Table of density, formation energy and lattice parameter a for crystals with the Heusler structure that contain silicon

Calculated values of density, formation energy and lattice parameter a are tabulated for 8 crystals with the Heusler structure that contain silicon. The method is PET-OMat-S and the program UPET 0.3.1.

\begin{tabular}{lrrr}
\hline
crystal & density (g/cm³) & formation energy (eV/atom) & a (Å) \\
\hline
AlFe2Si & 6.29 & -0.46 & 5.604 \\
Mn2CrSi & 7.13 & -0.36 & 5.613 \\
FeCo2Si & 7.56 & -0.37 & 5.618 \\
VMn2Si & 6.86 & -0.54 & 5.677 \\
Co2RuSi & 8.59 & -0.04 & 5.759 \\
CrRu2Si & 9.05 & -0.40 & 5.916 \\
HfV2Si & 8.67 & -0.12 & 6.184 \\
TaNbSi2 & 8.70 & -0.13 & 6.317 \\
\hline
\end{tabular}

Of all the entries, TaNbSi2 has the largest lattice parameter a, at 6.317 Å. The smallest is that of AlFe2Si, at 5.604 Å. On the whole, the lattice parameter a is larger where the density is higher. The tendency does not hold for Mn2CrSi and VMn2Si. Although Mn2CrSi has the higher density of the two (7.13 g/cm³, 6.86 g/cm³), its lattice parameter a of 5.613 Å is smaller than the 5.677 Å of VMn2Si.